**Computed bulk modulus and Debye temperature of selected crystals of space group Im-3m**

The following table gives calculated bulk modulus and Debye temperature for 15 crystals of space group Im-3m. The calculations used PET-OMAD-S and were carried out with UPET.

```
crystal	bulk modulus (GPa)	elastic Debye temperature (K)
Y3ScAg4	71.4	237.3
Al4Ni3Pt	164.6	368.9
Ti3Ru4Si	225.4	530.6
Al3Ru4Si	218.6	518.3
Sc4Ag3Rh	99.2	297.4
AgSe3	71.2	204.1
Cs4I3Br	13.0	121.6
TaW7	279.7	320.5
Sc4Cu3Ag	89.7	332.8
ScZr3Ru4	174.2	387.5
Re3MoO12	239.9	617.9
Al3GaIr4	226.6	373.1
Sc3ZrRu4	150.8	356.4
Sr3CaPb12	38.0	136.5
Ti4Fe3Re	193.1	445.3
```

Within the table, the bulk modulus is highest for TaW7, at 279.7 GPa, and lowest for Cs4I3Br, at 13.0 GPa. In general, a higher bulk modulus is accompanied by a higher Debye temperature, with some exceptions.

One case that departs from this is TaW7, whose bulk modulus of 279.7 GPa exceeds the 174.2 GPa of ScZr3Ru4, while its Debye temperature of 320.5 K is lower than the 387.5 K of ScZr3Ru4. Averaged over the 4 crystals that contain silver, the bulk modulus is 82.9 GPa, while the remaining crystals average 174.9 GPa.